Calculated electron affinity, ionisation energy and band gap of films that contain copper

The electron affinity, ionisation energy and band gap of 11 films that contain copper have been calculated with HSE06, using VASP. The results are collected in the following table. The structures used here had been relaxed beforehand with r2SCAN.

| crystal | crystal structure | film | electron affinity (eV) | ionisation energy (eV) | band gap (eV) |
|---|---|---|---|---|---|
| LaCuO2(11-20) | R-3m | 5.8 Å | 1.319 | 4.30 | 2.98 |
| SrCuSb(11-20) | P6_3/mmc | 4.5 Å | 2.512 | 4.24 | 1.73 |
| Cu2S(001) | P4_32_12 | 10.4 Å | 3.090 | 5.27 | 2.18 |
| CuCl(110) | zinc blende | 9.4 Å | 3.676 | 6.42 | 2.74 |
| Cu2O(111) | Pn-3m | 12.2 Å | 3.759 | 5.57 | 1.81 |
| InCd2CuS4(100) | I-42m | 14.1 Å | 3.876 | 5.63 | 1.75 |
| Rb2CuBr2Cl2(001) | Cmce | 3.6 Å | 4.147 | 6.84 | 2.69 |
| Al2CuAsSe2(100) | I-4m2 | 7.9 Å | 4.151 | 4.98 | 0.83 |
| GaCuSe2(110) | I-42d | 5.9 Å | 4.469 | 6.05 | 1.58 |
| TlCuSe2(110) | I-42d | 6.2 Å | 4.636 | 5.47 | 0.84 |
| Cu2SiSe3(010) | Cc | 11.6 Å | 4.722 | 5.86 | 1.14 |

A tendency is seen for the electron affinity to fall as the band gap rises: a larger band gap mostly goes with a smaller electron affinity. This tendency is not followed by Rb2CuBr2Cl2(001) and SrCuSb(11-20). Although Rb2CuBr2Cl2(001) has the larger band gap (2.69 eV, compared with 1.73 eV for SrCuSb(11-20)), its electron affinity of 4.147 eV is larger than the 2.512 eV of SrCuSb(11-20). A deviation of the same kind is observed for Cu2SiSe3(010) relative to Al2CuAsSe2(100). The band gap of Cu2SiSe3(010) is larger, at 1.14 eV against 0.83 eV, but a larger electron affinity is obtained for it (4.722 eV against 4.151 eV).